Calculated outward shift of the neighbours, maximum atomic spin moment and defect formation energy of point defects in crystals that contain magnesium

The table below lists the outward shift of the neighbours, maximum atomic spin moment and defect formation energy of 10 point defects in crystals that contain magnesium, calculated with r2SCAN in the unnamed plane-wave code.

| crystal | crystal structure | defect | mean outward shift of neighbours (Å) | max. spin moment of an atom (μB) | defect formation energy (eV) |
|---|---|---|---|---|---|
| Mg2ZnHgO4 | Amm2 | Zn vacancy, cell of 31 atoms | 0.62 | 0.3 | 5.9 |
| MgZn2O3 | P6_3mc | Mg vacancy, cell of 47 atoms | 0.22 | 0.4 | 8.8 |
| MgZn7O8 | Amm2 | Zn vacancy (site 2 of 4), cell of 31 atoms | 0.19 | 0.4 | 6.1 |
| Mg5ZnO6 | Cm | Mg vacancy (site 5 of 5), cell of 35 atoms | 0.19 | 0.2 | 8.8 |
| MgZnO2 | R-3m | Mg vacancy, cell of 63 atoms | 0.17 | 0.2 | 7.6 |
| MgZnSiO4 | Imma | Zn vacancy, cell of 27 atoms | 0.09 | 0.2 | 5.4 |
| Mg2ZnO3 | P-3m1 | Zn vacancy, cell of 23 atoms | 0.08 | 0.2 | 6.0 |
| Mg6NiO8 | Fm-3m | Ni-on-Mg antisite, cell of 30 atoms | 0.00 | 1.7 | 3.6 |
| MgF2 | rutile | F vacancy, cell of 23 atoms | 0.00 | 0.0 | 1.5 |
| MgAl2H8 | – | Al vacancy, sheet, cell of 43 atoms | −0.49 | 0.7 | 6.7 |

No clear tendency links the defect formation energy to the maximum atomic spin moment in this table. Keep in mind that these are neutral defects, and that their energies assume atoms are exchanged with the pure elements.